Here are calculated volume per atom and density for 7 crystals with the cubic perovskite structure. The calculations were done with rigid-ion Morse in LAMMPS.

| crystal | volume per atom (Å³) | density (g/cm³) |
|---|---|---|
| GdAlO3 | 10.795 | 7.145 |
| NdAlO3 | 10.962 | 6.642 |
| SrSnO3 | 13.464 | 6.274 |
| SrGeO3 | 11.218 | 6.165 |
| MgSnO3 | 12.758 | 4.972 |
| CaSiO3 | 9.662 | 3.993 |
| CaTiO3 | 11.394 | 3.962 |

I looked for a link between volume per atom and density here and did not find a clear one. The density follows from two numbers: the mean atomic mass and the volume per atom. Dividing the first (in u) by the second (in Å³) and multiplying by 1.6605 gives g/cm³.